The following table gathers 13 films that contain indium, together with their mean nearest-neighbour distance, density of states near the Fermi level, surface energy and band gap as calculated at the PBEsol level in Quantum ESPRESSO.

```
crystal,crystal structure,film,mean nearest-neighbour distance (Å),DOS within 0.2 eV of the Fermi level (states/eV per atom),surface energy (J/m²),band gap (eV)
Cr2In(110),I4/mmm,8.5 Å,2.343,0.75,1.6,0.0
In2Ni3Au(100),I4mm,5.8 Å,2.484,0.89,1.3,0.0
InPt2As(100),Pmn2_1,5.6 Å,2.522,0.51,1.3,0.0
TaInS2(11-20),P-6m2,4.9 Å,2.584,0.48,1.3,0.0
InAgSe2(100),P4/nmm,5.9 Å,2.666,0.58,0.6,0.0
In2AsP(11-20),R-3m,9.8 Å,2.687,0.55,0.7,0.0
InPd(110),CsCl type,6.9 Å,2.757,0.51,1.0,0.0
TiIn(110),P4/mmm,8.4 Å,2.886,1.23,1.4,0.0
In4Au(100),C2/m,12.3 Å,2.894,0.47,0.5,0.0
Sc2In(11-20),P6_3/mmc,5.0 Å,2.989,1.88,1.2,0.0
In5Sn(010),C2/m,3.4 Å,3.005,0.58,0.5,0.0
In2Hg(100),I4/mmm,8.6 Å,3.136,0.43,0.5,0.0
In2Bi(11-20),P6_3/mmc,10.8 Å,3.174,0.47,0.4,0.0
```

Of all the crystals here, In2Bi(11-20) has the largest mean nearest-neighbour distance (3.174 Å), while Cr2In(110) has the smallest (2.343 Å). As a rule, though not without exceptions, the crystals whose mean nearest-neighbour distance is larger are those whose surface energy is lower. Not every pair follows the trend. Compare TiIn(110) and InAgSe2(100): the mean nearest-neighbour distance is 2.886 Å for TiIn(110) and 2.666 Å for InAgSe2(100), while the surface energy is 1.4 J/m² and 0.6 J/m², so here the surface energy is higher for the crystal whose mean nearest-neighbour distance is larger. Sc2In(11-20) and In5Sn(010) have nearly equal mean nearest-neighbour distances, 2.989 Å and 3.005 Å, yet quite different surface energies, 1.2 J/m² and 0.5 J/m².